# Computed maximum shift of a host atom and defect formation energy of point defects in crystals that contain hafnium

We calculate the maximum shift of a host atom and defect formation energy of 12 point defects in crystals that contain hafnium with MACE-MPA-0 in MACE and collect the values in the table below.

| crystal | crystal structure | defect | max. shift of a host atom (Å) | defect formation energy (eV) |
|---|---|---|---|---|
| Hf2SiGeTe2 | P-4m2 | Si-on-Te antisite, cell of 24 atoms | 0.03 | 1.60 |
| ZrHfN2 | P4/mmm | Hf vacancy, +1% biaxial strain in the (001) plane, cell of 31 atoms | 0.08 | 2.33 |
| Hf2Ti6CN7 | I4/mmm | N vacancy (site 1 of 3), cell of 31 atoms | 0.10 | 3.15 |
| HfRu | Cmmm | H interstitial, −2% biaxial strain in the (110) plane, cell of 33 atoms | 0.12 | 0.20 |
| Zr2Hf2C3N | R-3m | O interstitial, cell of 33 atoms | 0.16 | 0.23 |
| HfSn3O8 | P2/m | O vacancy (site 2 of 4), cell of 23 atoms | 0.18 | 4.21 |
| ZrHfO4 | I-4m2 | Zr vacancy, cell of 29 atoms | 0.23 | 15.58 |
| HfNbCN | R3m | O interstitial, cell of 29 atoms | 0.31 | 0.09 |
| ZrHf2TiO8 | I-42m | O vacancy (3-fold site), cell of 23 atoms | 0.33 | 5.38 |
| HfGe2SnO8 | I-4 | Hf-on-Ge antisite (site 1 of 2), cell of 24 atoms | 0.42 | −5.26 |
| Hf2SiSnO8 | Imm2 | O vacancy (site 4 of 4), cell of 23 atoms | 0.78 | 4.19 |
| Hf2SiGeO8 | I-4 | O interstitial, cell of 25 atoms | 0.81 | 2.53 |

The maximum shift of a host atom ranges from 0.03 Å for the Si-on-Te antisite in Hf2SiGeTe2 to 0.81 Å for the O interstitial in Hf2SiGeO8. The table reveals no clear link between the maximum shift of a host atom and the defect formation energy.